**Crystals that contain tantalum: density and volume per atom**

The unnamed code was used to calculate density and volume per atom at the r2SCAN+SOC level for 7 crystals that contain tantalum, and the table reports the values obtained. Mean atomic masses are obtained from the formulas, not from the calculations.

| crystal | structure | density (g/cm³) | volume per atom (Å³) | mean atomic mass (u) |
|---|---|---|---|---|
| ZrTaCo4Si4 | Cmmm | 8.02 | 12.843 | 62 |
| TiTaVN3 | P-6 | 8.58 | 10.383 | 54 |
| ZrTaC2 | R-3m | 10.27 | 11.976 | 74 |
| TaNbSi | Fmmm | 10.35 | 16.149 | 101 |
| TaNbN2 | Pmm2 | 11.59 | 10.813 | 75 |
| TaV | CsCl type | 12.29 | 15.668 | 116 |
| Mg2TaPt3 | P4/mmm | 14.38 | 15.678 | 136 |

The largest value of volume per atom is found for TaNbSi, the smallest for TiTaVN3. The two values are 16.149 Å³ and 10.383 Å³. The data show a tendency for a higher mean atomic mass to go with a larger volume per atom. The tendency does not hold for TaNbN2 compared with ZrTaCo4Si4. Although the mean atomic mass of TaNbN2 is higher (75 u against 62 u), its volume per atom, 10.813 Å³, is smaller than the 12.843 Å³ of ZrTaCo4Si4.